**Calculated maximum gap near the Fermi level and maximum atomic spin moment for point defects in crystals that contain sulfur**

The table below lists the maximum gap near the Fermi level and maximum atomic spin moment of 6 point defects in crystals that contain sulfur, calculated with PW91 in SIESTA 5.4.2. Atomic positions and cells were taken from a prior relaxation with r2SCAN.

```json
[
  {"crystal": "Ag10SbPS8", "crystal structure": "Cm", "defect": "Cu interstitial, cell of 41 atoms", "max. gap near the Fermi level (eV)": 0.50, "max. spin moment of an atom (μB)": 0.3},
  {"crystal": "KPH2SO3", "crystal structure": "Cm", "defect": "H vacancy, cell of 31 atoms", "max. gap near the Fermi level (eV)": 4.63, "max. spin moment of an atom (μB)": 0.5},
  {"crystal": "Mg3SeS2", "crystal structure": "P3m1", "defect": "P-doped, cell of 24 atoms", "max. gap near the Fermi level (eV)": 2.37, "max. spin moment of an atom (μB)": 0.6},
  {"crystal": "Na3SbSeS3", "crystal structure": "R3m", "defect": "Mo-doped, cell of 32 atoms", "max. gap near the Fermi level (eV)": 1.32, "max. spin moment of an atom (μB)": 0.7},
  {"crystal": "CsCSN", "crystal structure": "Pnma", "defect": "Al-doped, cell of 32 atoms", "max. gap near the Fermi level (eV)": 1.98, "max. spin moment of an atom (μB)": 0.8},
  {"crystal": "Rb2MnS2", "crystal structure": "Ibam", "defect": "Cu-doped, cell of 30 atoms", "max. gap near the Fermi level (eV)": 1.12, "max. spin moment of an atom (μB)": 4.3}
]
```

Of the crystals in the table, the H vacancy in KPH2SO3 has the largest maximum gap near the Fermi level, at 4.63 eV, and the Cu interstitial in Ag10SbPS8 has the smallest, at 0.50 eV. Whatever the maximum atomic spin moment, the maximum gap near the Fermi level varies without any evident dependence on it in this set.